Crystals of the NiAs type: Fermi velocity and density of states near the Fermi level

The values of Fermi velocity and density of states near the Fermi level in the table come from PBE calculations in ABINIT 10.8.3 on 15 crystals of the NiAs type. Unlike the other columns, the mean atomic mass depends only on the formula.

| crystal | mean Fermi velocity (×10⁵ m/s) | DOS within 0.2 eV of the Fermi level (states/eV per atom) | mean atomic mass (u) |
|---|---|---|---|
| PtBi | 8.7 | 0.484 | 202.0 |
| PtPb | 7.4 | 0.526 | 201.1 |
| AuHg | 11.5 | 0.240 | 198.8 |
| PtSn | 9.2 | 0.393 | 156.9 |
| CdAu | 11.3 | 0.266 | 154.7 |
| CoIr | 3.1 | 1.401 | 125.6 |
| LiAu | 7.9 | 0.252 | 102.0 |
| GeSn | 9.8 | 0.520 | 95.7 |
| RhGe | 7.5 | 0.374 | 87.8 |
| CrSb | 4.8 | 0.523 | 86.9 |
| SiSn | 9.8 | 0.549 | 73.4 |
| CrAs | 4.6 | 0.562 | 63.5 |
| CoCu | 3.2 | 0.987 | 61.2 |
| CrP | 3.5 | 0.627 | 41.5 |
| TiS | 2.7 | 0.615 | 40.0 |

The Fermi velocity ranges from 2.7 ×10⁵ m/s for TiS to 11.5 ×10⁵ m/s for AuHg. A higher Fermi velocity tends to go with a lower density of states near the Fermi level in this set. SiSn and RhGe run against this tendency: SiSn has the higher Fermi velocity of the two (9.8 ×10⁵ m/s against 7.5 ×10⁵ m/s), yet its density of states near the Fermi level, 0.549 states/eV per atom, is higher than that of RhGe, 0.374 states/eV per atom. The 3 crystals that contain gold have a mean Fermi velocity of 10.2 ×10⁵ m/s, the others one of 6.2 ×10⁵ m/s.